# Computed minimum direct gap and effective electron mass for crystals of four elements

The following table presents calculated values of the minimum direct gap and effective electron mass for 9 crystals of four elements. The calculations were performed in SIESTA 5.4.2 with revPBE. The calculations were performed on crystal structures that had first been relaxed with PBE.

<table>
<tr><th>crystal</th><th>structure</th><th>minimum direct gap (eV)</th><th>electron mass (mₑ)</th></tr>
<tr><td>Ba2ZrTiO6</td><td>P4/mmm</td><td>2.29</td><td>0.629</td></tr>
<tr><td>Ga3In2AsP4</td><td>Imm2</td><td>0.89</td><td>0.068</td></tr>
<tr><td>Ba2SrHf3O9</td><td>P4/mmm</td><td>3.89</td><td>0.478</td></tr>
<tr><td>YSc4InN6</td><td>C2</td><td>1.48</td><td>0.336</td></tr>
<tr><td>Li2TaNbO6</td><td>R-3</td><td>2.92</td><td>0.617</td></tr>
<tr><td>Ba2TiSnO6</td><td>Pmm2</td><td>2.05</td><td>0.344</td></tr>
<tr><td>Cs2CuAgO2</td><td>C2/m</td><td>1.41</td><td>1.080</td></tr>
<tr><td>BaHfAl2O6</td><td>Imm2</td><td>3.93</td><td>1.661</td></tr>
<tr><td>Zn5TeSe2S2</td><td>R3m</td><td>0.53</td><td>0.127</td></tr>
</table>

Among these crystals, the minimum direct gap is largest for BaHfAl2O6 (3.93 eV) and smallest for Zn5TeSe2S2 (0.53 eV). On the whole, the minimum direct gap is larger where the effective electron mass is larger. Compared with Ba2SrHf3O9, Cs2CuAgO2 has the larger effective electron mass (1.080 mₑ against 0.478 mₑ) and nevertheless the smaller minimum direct gap (1.41 eV against 3.89 eV), contrary to the tendency. The 6 crystals that contain oxygen have a mean minimum direct gap of 2.75 eV, against 0.97 eV for the remaining crystals.